## Crystals of space group R-3m: Fermi velocity and density of states near the Fermi level

This table contains Fermi velocity and density of states near the Fermi level of 12 crystals of space group R-3m. The values come from revPBE calculations run in FLEUR. Structures used here come from an earlier relaxation with PBE. The mean atomic mass follows directly from the composition and is not a calculation result.

```
crystal  mean atomic mass (u)  mean Fermi velocity (×10⁵ m/s)  DOS within 0.2 eV of the Fermi level (states/eV per atom)
Hf2CN                    95.7                             8.9                                                       0.23
Zr2CN                    52.1                             8.0                                                       0.26
AgAu                    152.4                            13.2                                                       0.29
Ga2Ag                    82.4                            11.2                                                       0.33
Ti2CN                    30.4                             5.9                                                       0.34
In2Ag                   112.5                            10.9                                                       0.40
Ba2N                     96.2                             2.9                                                       0.59
Hg2TeSe                 151.9                             6.0                                                       0.60
FePd                     81.1                             3.7                                                       0.91
IrRu                    146.6                             6.9                                                       0.94
NiAu                    127.8                             2.9                                                       1.27
NiPd                     82.6                             2.8                                                       1.59
```

The density of states near the Fermi level ranges from 0.23 states/eV per atom for Hf2CN to 1.59 states/eV per atom for NiPd. Where the density of states near the Fermi level is higher, the Fermi velocity is usually lower. Compared with Ba2N, IrRu has a higher density of states near the Fermi level (0.94 states/eV per atom against 0.59 states/eV per atom) but a higher Fermi velocity (6.9 ×10⁵ m/s against 2.9 ×10⁵ m/s), contrary to the tendency. Averaged over the 3 entries that contain carbon, the density of states near the Fermi level is 0.28 states/eV per atom, compared with 0.77 states/eV per atom for the rest. The density of states near the Fermi level decreases steadily through the series Ti2CN 0.34 states/eV per atom, Zr2CN 0.26 states/eV per atom, Hf2CN 0.23 states/eV per atom, in which one element is replaced by the next heavier member of its group.